Calculated minimum direct gap, effective electron mass and effective hole mass for 10 crystals that contain gallium. Method RPBE, program SIESTA 5.4.2. Input structures: relaxed with PBE.

| crystal | structure | minimum direct gap (eV) | electron mass (mₑ) | hole mass (mₑ) |
|---|---|---|---|---|
| Al2GaInO6 | R3 | 3.164 | 0.29 | 1.838 |
| Al2Ga5N7 | R-3m | 1.475 | 0.30 | 0.721 |
| Al3Ga2BN6 | P3m1 | 2.996 | 0.29 | 0.676 |
| Al3GaIn2N6 | P31m | 1.571 | 0.18 | 0.491 |
| Al2GaIn3N6 | P3m1 | 0.527 | 0.11 | 0.410 |
| Ga3InN4 | P3m1 | 0.724 | 0.11 | 0.386 |
| Al2Ga4As3P3 | P3m1 | 0.984 | 0.16 | 0.222 |
| Al4GaAs5 | Imm2 | 1.623 | 0.10 | 0.205 |
| Ga2In3As2P3 | Imm2 | 0.387 | 0.04 | 0.090 |
| Al2Ga2InSb5 | Cm | 0.355 | 0.03 | 0.065 |

Of all entries, Al2GaInO6 has the largest minimum direct gap and Al2Ga2InSb5 the smallest (3.164 eV and 0.355 eV). Crystals with a larger effective hole mass mostly have a larger minimum direct gap as well. Counterexample: effective hole mass of Al2GaIn3N6 is larger than that of Al4GaAs5 (0.410 mₑ, 0.205 mₑ), yet the minimum direct gap of Al2GaIn3N6 is smaller (0.527 eV, 1.623 eV).